# Table: formation energy and mean nearest-neighbour distance for crystals of space group P4/nmm

This page gives calculated formation energy and mean nearest-neighbour distance for 11 crystals of space group P4/nmm. The calculations were done in UPET at the PET-OMAD-S level. Unlike the other columns, the mean atomic mass needs no calculation beyond the formula.

| crystal | formation energy (eV/atom) | mean atomic mass (u) | mean nearest-neighbour distance (Å) |
|---|---|---|---|
| CsNaS | −1.11 | 62.65 | 3.060 |
| ZrTaN | −0.93 | 95.39 | 2.217 |
| SrSnP | −0.77 | 79.10 | 2.646 |
| MoP | −0.62 | 63.46 | 2.441 |
| RuSi | −0.53 | 64.58 | 2.391 |
| CaBe2Ge2 | −0.32 | 40.67 | 2.466 |
| NaAlGe | −0.19 | 40.87 | 2.777 |
| PdMoGe | −0.17 | 91.67 | 2.542 |
| LiAgSb2 | −0.17 | 89.58 | 2.942 |
| AuPd | −0.05 | 151.69 | 2.769 |
| LiBe2SiGe | 0.01 | 25.14 | 2.361 |

The mean nearest-neighbour distance ranges from 2.217 Å for ZrTaN up to 3.060 Å for CsNaS. In this table the mean nearest-neighbour distance and the mean atomic mass do not seem to be related in any clear way. For NaAlGe and AuPd the mean nearest-neighbour distance is nearly the same (2.777 Å vs. 2.769 Å), but the mean atomic mass differs noticeably (40.87 u vs. 151.69 u).